Calculated distance to the site's neighbours and change in volume per atom for point defects in crystals that contain boron

We use VASP with PBEsol to calculate the distance to the site's neighbours and change in volume per atom of 9 point defects in crystals that contain boron. The table shows the results.

```
crystal   crystal structure                      defect  mean distance to neighbours (Å)  change in volume (%)
Al2B3Sb5               Imm2                      10% Te                           2.3468                  0.20
Ga5BP6                 P3m1   S-doped, cell of 36 atoms                           2.4007                  0.22
HfB2                 P6/mmm  Se-doped, cell of 24 atoms                           2.0678                  4.97
InBAsN                 P3m1                       25% S                           1.9343                  7.33
YB6                   Pm-3m  La-doped, cell of 56 atoms                           3.0075                  0.51
AlBO3                  R-3c  Zn-doped, cell of 40 atoms                           1.7812                  2.90
B2PN                   P3m1                      25% Ge                           1.9605                  1.19
Al5BN6                   R3  Pb-doped, cell of 48 atoms                           2.2615                  2.69
W3MoB8                 P3m1                    16.7% Zr                           2.5026                  2.23
```

Of all the crystals here, InBAsN with 25% S shows the largest change in volume per atom, at 7.33 %, while Al2B3Sb5 with 10% Te shows the smallest change in volume per atom, at 0.20 %. Crystals with a larger distance to the site's neighbours tend to have a smaller change in volume per atom. La-doped YB6 does not follow this trend. Its distance to the site's neighbours is larger than that of Al2B3Sb5 with 10% Te (3.0075 Å against 2.3468 Å), but its change in volume per atom is larger (0.51 % against 0.20 %). We find a further exception in Pb-doped Al5BN6 and B2PN with 25% Ge. Although Pb-doped Al5BN6 has the larger distance to the site's neighbours (2.2615 Å for Pb-doped Al5BN6, 1.9605 Å for B2PN with 25% Ge), its change in volume per atom of 2.69 % is larger than the 1.19 % of B2PN with 25% Ge. With a distance to the site's neighbours of 1.9343 Å for InBAsN with 25% S and 1.9605 Å for B2PN with 25% Ge, the two crystals are almost equal in this respect, yet the change in volume per atom is 7.33 % for InBAsN with 25% S and 1.19 % for B2PN with 25% Ge.